Computed ionisation energy, minimum direct gap and electron affinity of films that contain mercury

The table lists the ionisation energy, minimum direct gap and electron affinity of 7 films that contain mercury, calculated with HSE06 in the unnamed plane-wave code.

| crystal | crystal structure | film | ionisation energy (eV) | minimum direct gap (eV) | electron affinity (eV) |
|---|---|---|---|---|---|
| Mg2CdHgTe4(11-20) | P3m1 | 4.6 Å | 6.1 | 3.0 | 3.06 |
| MgZn2Hg2Te5(100) | I-4m2 | 6.7 Å | 5.4 | 1.7 | 3.76 |
| ZnHgSe2(100) | Pna2_1 | 3.6 Å | 6.0 | 2.3 | 3.78 |
| AlAgHg2S4(100) | I-42m | 5.8 Å | 7.0 | 3.2 | 3.93 |
| MgHgS2(010) | Cm | 10.3 Å | 6.6 | 2.6 | 3.99 |
| CdHg2Se2S(100) | Cmc2_1 | 6.4 Å | 6.4 | 2.3 | 4.08 |
| CdHgS2(100) | Pna2_1 | 10.8 Å | 6.3 | 1.8 | 4.46 |

Crystals with a higher ionisation energy mostly have a larger minimum direct gap as well. Compare CdHg2Se2S(100) and Mg2CdHgTe4(11-20). The ionisation energy of CdHg2Se2S(100) is higher, 6.4 eV against 6.1 eV, yet its minimum direct gap of 2.3 eV is smaller than the 3.0 eV of Mg2CdHgTe4(11-20). AlAgHg2S4(100) has the largest minimum direct gap in the table, at 3.2 eV, and MgZn2Hg2Te5(100) the smallest, at 1.7 eV.